### Crystals of two elements: densities of states near the Fermi level

Using VASP with r2SCAN+rVV10, the densities of states near the Fermi level of 12 crystals of two elements were calculated, and they are listed in the following table. The calculations used crystal structures that had been relaxed beforehand with LDA. The mean atomic mass in the table is not a calculated result but follows directly from the formula.

```
crystal,structure,mean atomic mass (u),DOS within 0.2 eV of the Fermi level (states/eV per atom)
TaNb5,P2/m,108,1.31
CoMo2,fluorite,84,1.19
WB,I4_1/amd,97,0.28
Hf4Nb3,Imm2,142,1.23
NbN,zinc blende,53,0.62
Cu4Au,R-3m,90,0.28
PdPt,R-3m,151,1.65
NbN,WC type,53,0.09
Hf4W3,Imm2,181,0.95
NbN,wurtzite,53,0.25
WMo2,Cmmm,125,0.47
Ge3C,P-3m1,57,0.26
```

As a tendency, the density of states near the Fermi level increases with the mean atomic mass, so crystals with a higher mean atomic mass mostly show a higher density of states near the Fermi level. Hf4W3 goes against this tendency: its mean atomic mass is higher than that of TaNb5 (181 u against 108 u), yet its density of states near the Fermi level is lower (0.95 states/eV per atom against 1.31 states/eV per atom).